## Table of formation energy, maximum zone-centre phonon frequency without LO shift, band gap and volume per atom for crystals of space group P3m1

The values in the following table are formation energy, maximum zone-centre phonon frequency without LO shift, band gap and volume per atom for 10 crystals of space group P3m1, all computed with PBEsol in VASP 6.6.1.

| crystal | formation energy (eV/atom) | max. phonon at Γ, no LO shift (cm⁻¹) | band gap (eV) | volume per atom (Å³) |
|---|---|---|---|---|
| In6SbAs5 | −0.1617 | 222.14 | 0.00 | 29.29 |
| InAgSe2 | −0.2954 | 215.46 | 0.00 | 27.58 |
| Cd3HgSe2S2 | −0.4714 | 284.05 | 0.18 | 26.67 |
| Al3InAs2P2 | −0.3920 | 424.18 | 0.83 | 22.84 |
| Zn3CdTeS3 | −0.6026 | 332.60 | 0.15 | 22.69 |
| AuPdSnBi | −0.2782 | 177.37 | 0.00 | 22.33 |
| MgZn3SeS3 | −0.9082 | 363.51 | 1.78 | 20.85 |
| InAu2Pd | −0.1041 | 202.95 | 0.00 | 17.59 |
| AgPt2Ru | 0.1731 | 221.20 | 0.00 | 14.99 |
| CaGeBH | −0.3600 | 1944.30 | 0.56 | 13.04 |

For the 3 entries that contain sulfur, the mean band gap is 0.70 eV. The remaining entries give 0.20 eV. Broadly, a larger band gap comes with a higher maximum zone-centre phonon frequency without LO shift in this table, although the pattern is not strict. Compare MgZn3SeS3 and CaGeBH: band gap 1.78 eV and 0.56 eV, maximum zone-centre phonon frequency without LO shift 363.51 cm⁻¹ and 1944.30 cm⁻¹. Here the crystal with the larger band gap has the lower maximum zone-centre phonon frequency without LO shift, against the trend.